This table holds calculated values for 12 films that contain gallium. It gives their electron affinity and minimum direct gap. HSE06 in VASP 6.6.1 was used. Before these calculations, the structures were relaxed with PBEsol.

| crystal | crystal structure | film | electron affinity (eV) | minimum direct gap (eV) |
|---|---|---|---|---|
| AlGaInP3(11-20) | P3m1 | 5.9 Å | 4.697 | 1.362 |
| AlGaInSb3(11-20) | P3m1 | 6.6 Å | 4.544 | 0.943 |
| GaSb(110) | zinc blende | 6.5 Å | 4.541 | 1.069 |
| Al3GaSb4(11-20) | R3m | 10.9 Å | 4.129 | 1.526 |
| Ga4InAs5(100) | I-4 | 13.7 Å | 4.006 | 1.386 |
| GaAs(110) | zinc blende | 10.0 Å | 3.955 | 1.856 |
| Ga4SbAsN2(11-20) | – | 7 Å, Sb at the surface | 3.863 | 1.209 |
| Ga4InP5(11-20) | R3m | 7.8 Å | 3.846 | 2.389 |
| AlGaInAs3(11-20) | P3m1 | 8.2 Å | 3.781 | 1.992 |
| GaAlAs2(11-20) | P3m1 | 10.0 Å | 3.755 | 2.263 |
| GaInSb2(11-20) | P3m1 | 11.1 Å | 3.660 | 1.435 |
| ScGaN2(11-20) | R3m | 9.9 Å | 2.149 | 2.824 |

The minimum direct gap ranges from 0.943 eV for AlGaInSb3(11-20) to 2.824 eV for ScGaN2(11-20). The minimum direct gap and the electron affinity tend to move in opposite directions. A larger minimum direct gap mostly goes with a smaller electron affinity. Compare Al3GaSb4(11-20) and Ga4SbAsN2(11-20). Al3GaSb4(11-20) has a larger minimum direct gap, 1.526 eV against 1.209 eV. Yet its electron affinity is larger, 4.129 eV against 3.863 eV. Split the table into the 5 crystals that contain antimony and the rest. The mean minimum direct gap is 1.236 eV for the first group and 2.010 eV for the second.